In PySCF, we ran PBEsol calculations on 12 crystals that contain potassium. The table holds the resulting effective electron mass and band gap. Measured band gaps are usually larger than those calculated with PBEsol.

```
crystal       structure  electron mass (mₑ)  band gap (eV)
KLaZr2O6          Fm-3m                0.45          2.698
K2PtI4           P4/mmm                0.53          1.012
K2PtIBr3           Amm2                0.61          1.117
CsKSnCl6          F-43m                0.48          2.433
KLaHf2O6          Fm-3m                0.44          2.988
KLiH2S2           P-4m2                0.42          2.959
K6ICl5             Cmmm                0.42          4.471
KAuS               Cmcm                0.45          1.958
KLaTi2O6          Fm-3m                0.50          1.670
K2PtI2Br2          Cmmm                0.48          0.939
K2PtI3Br           Amm2                0.54          1.006
K2O        antifluorite                0.54          2.163
```

The series KLaTi2O6 0.50 mₑ, KLaZr2O6 0.45 mₑ, KLaHf2O6 0.44 mₑ replaces one element by the next one down its group, and each replacement lowers the effective electron mass. In most cases, the crystals whose band gap is larger are those whose effective electron mass is smaller. Not every pair fits. Take K2O (band gap 2.163 eV, effective electron mass 0.54 mₑ) and K2PtI2Br2 (band gap 0.939 eV, effective electron mass 0.48 mₑ): K2O has the larger band gap, yet its effective electron mass is larger. On average, the effective electron mass is 0.54 mₑ for the 4 crystals that contain platinum. For the remaining crystals it is 0.46 mₑ.